**Results for crystals that contain magnesium: maximum zone-centre phonon frequency without LO shift and minimum optical phonon frequency**

Below, the maximum zone-centre phonon frequency without LO shift and minimum optical phonon frequency are listed for 13 crystals that contain magnesium. These values were obtained from calculations with SevenNet-l3i5 in SevenNet.

```
crystal,structure,"max. phonon at Γ, no LO shift (cm⁻¹)",min. optical phonon at Γ (cm⁻¹)
MgGa2O4,I4/mmm,826.02,-327
Ca2MgTeO6,Fm-3m,822.33,-210
Mg2InPO2,I4/mmm,524.26,-93
Sr2MgB2S6,C2/m,864.89,35
Mg2SeS,P6_3mc,367.91,44
MgCdS2O8,Amm2,1150.74,48
NaNdMgHg,F-43m,142.36,56
MgZn3SnO6,R3m,541.13,60
MgZn4O5,R-3m,548.69,72
Mg3Al2S6,R3,418.08,79
MgSc2O4,R3m,613.67,99
Mg4ZnO5,R-3m,607.85,101
MgMn2B2,Cmmm,870.71,194
```

The highest minimum optical phonon frequency in the table is found for MgMn2B2 (194 cm⁻¹), and the lowest for MgGa2O4 (-327 cm⁻¹). No clear tendency is found when the minimum optical phonon frequency is compared with the maximum zone-centre phonon frequency without LO shift in this set.

A remark on the phonon table: imaginary frequencies are shown as negative numbers. Such a frequency is taken to mean that the structure is not stable as it stands.